# Minimum direct gap, surface energy and electron affinity of films with (110) faces: Calculated Values

The minimum direct gap, surface energy and electron affinity of 10 films with (110) faces were computed in the unnamed plane-wave code at the r2SCAN level and are listed here.

```
crystal       crystal structure    film  minimum direct gap (eV)  surface energy (J/m²)  electron affinity (eV)
SrCl2(110)             fluorite   7.3 Å                     5.10                  0.350                    1.16
HfO2(110)                P2_1/c  10.8 Å                     4.43                  1.597                    1.71
NbBiO4(110)              Cmc2_1   7.6 Å                     3.14                  0.510                    4.12
Li4HN(110)               I4_1/a   8.5 Å                     2.25                  0.872                    1.32
ScN(110)            zinc blende   8.6 Å                     2.11                  1.727                    1.92
LaH3(110)                 Fm-3m   7.8 Å                     1.49                  0.753                    1.64
YScInN3(110)               I4mm   9.4 Å                     1.20                  1.002                    2.57
In2SbAs(110)              I-42d   8.9 Å                     1.09                  0.491                    3.87
ScInN2(110)              P4/mmm   9.1 Å                     0.95                  1.103                    3.50
CdSiP2(110)               I-42d   6.0 Å                     0.85                  0.822                    4.67
```

Sorting by the minimum direct gap leaves the surface energy without a clear pattern. Of all entries, ScN(110) reaches the highest surface energy (1.727 J/m²) and SrCl2(110) the lowest (0.350 J/m²).